# Films that contain copper and their calculated maximum atomic spin moment, mean nearest-neighbour distance, surface energy and density of states near the Fermi level

Calculated values of the maximum atomic spin moment, mean nearest-neighbour distance, surface energy and density of states near the Fermi level for 9 films that contain copper are summarized below. The calculations used PBEsol as implemented in Quantum ESPRESSO.

| crystal | crystal structure | film | max. spin moment of an atom (μB) | mean nearest-neighbour distance (Å) | surface energy (J/m²) | DOS within 0.2 eV of the Fermi level (states/eV per atom) |
|---|---|---|---|---|---|---|
| SrFeCuO3(010) | Amm2 | 7.9 Å | 3.0 | 1.96 | 0.711 | 0.4 |
| CoCu2(311) | fluorite | 4.9 Å | 1.8 | 2.36 | 0.473 | 1.0 |
| CoCu(001) | P2/m | 6.1 Å | 1.7 | 2.41 | 1.982 | 1.0 |
| Co2Cu3(001) | Immm | 18.4 Å | 1.7 | 2.41 | 2.005 | 1.0 |
| CoCuPt(11-20) | P3m1 | 4.0 Å | 2.0 | 2.42 | 2.260 | 1.3 |
| Ni3Cu2(110) | I4/mmm | 5.2 Å | 0.7 | 2.43 | 2.384 | 1.5 |
| MnCuAs(100) | P4/nmm | 3.5 Å | 3.0 | 2.43 | 1.131 | 0.7 |
| CoCuAg2(110) | P4mm | 3.8 Å | 1.8 | 2.46 | 1.407 | 0.6 |
| NiCuRu(010) | Imm2 | 7.2 Å | 0.6 | 2.48 | 2.434 | 1.3 |

A larger maximum atomic spin moment is mostly accompanied by a lower surface energy in this set, though not in every case. CoCuPt(11-20) runs against this trend. Its maximum atomic spin moment is larger than that of CoCu(001) (2.0 μB against 1.7 μB), yet its surface energy is higher (2.260 J/m² against 1.982 J/m²).